### Calculated maximum shift of a host atom, density of states near the Fermi level, defect formation energy and outward shift of the neighbours of point defects in crystals that contain tantalum

What follows is a table of 17 point defects in crystals that contain tantalum with their maximum shift of a host atom, density of states near the Fermi level, defect formation energy and outward shift of the neighbours, each value calculated with PBEsol in VASP 6.6.1.

| crystal | crystal structure | defect | max. shift of a host atom (Å) | DOS within 0.4 eV of the Fermi level (states/eV per atom) | defect formation energy (eV) | mean outward shift of neighbours (Å) |
|---|---|---|---|---|---|---|
| HfTaSi2 | R-3m | Si vacancy, cell of 27 atoms | 0.05 | 0.42 | 1.80 | 0.0 |
| TaP4 | C2/c | P vacancy (next to 2 P and 2 Ta), cell of 29 atoms | 0.26 | 0.40 | 2.63 | -0.1 |
| TaNiSi | half-Heusler | Si vacancy, cell of 23 atoms | 0.12 | 0.46 | 2.16 | 0.1 |
| Hf4TaC5 | I4/m | Ta-on-Hf antisite, cell of 30 atoms | 0.04 | 0.21 | 0.64 | 0.0 |
| Ta2C | CdI2 type | C vacancy, −1.5% biaxial strain in the (0001) plane, cell of 26 atoms | 0.03 | 0.40 | 2.96 | 0.0 |
| TaWSiC | C2/m | W-on-Si antisite, +1.2% biaxial strain in the (001) plane, cell of 24 atoms | 0.77 | 0.44 | 2.34 | 0.1 |
| HfTaNbN3 | P2_1/m | Ta vacancy, cell of 23 atoms | 0.25 | 0.29 | 0.59 | 0.1 |
| TaNbC2 | P4/mmm | Nb vacancy, cell of 31 atoms | 0.06 | 0.33 | 4.84 | 0.0 |
| TaSiC2 | R3m | C-on-Si antisite, cell of 28 atoms | 0.34 | 0.37 | 4.24 | -0.3 |
| TiTaNb2C2 | P3m1 | Ti vacancy, cell of 23 atoms | 0.08 | 0.57 | 5.03 | 0.1 |
| TaNb2N3 | Amm2 | Ta vacancy, cell of 29 atoms | 0.15 | 0.24 | 3.63 | 0.1 |
| TiTaNbN3 | P-6 | Ta vacancy, cell of 35 atoms | 0.15 | 0.32 | 5.96 | 0.1 |
| TaNbN | P3m1 | Nb-on-Ta antisite, cell of 27 atoms | 0.02 | 0.43 | -0.04 | 0.0 |
| Ta3CN2 | Pmm2 | C-on-N antisite (site 3 of 3), cell of 24 atoms | 0.03 | 0.27 | 2.52 | 0.0 |
| TaNb2Al12Mo | Pmmm | Al vacancy (site 3 of 6), cell of 31 atoms | 0.16 | 0.28 | 1.89 | -0.1 |
| TaWN2 | Pmm2 | N vacancy (next to 4 Ta and 2 W), cell of 31 atoms | 0.02 | 0.35 | 2.51 | 0.0 |
| TiTa2NbAl12 | Pmmm | Ta-on-Al antisite (site 2 of 6), cell of 32 atoms | 0.06 | 0.30 | 1.02 | 0.0 |

The outward shift of the neighbours and the density of states near the Fermi level do not seem to be connected in any obvious way here. The density of states near the Fermi level ranges from 0.21 states/eV per atom for the Ta-on-Hf antisite in Hf4TaC5 up to 0.57 states/eV per atom for the Ti vacancy in TiTaNb2C2. Averaged over the 4 crystals that contain silicon, the density of states near the Fermi level is 0.42 states/eV per atom, compared with 0.34 states/eV per atom for the rest.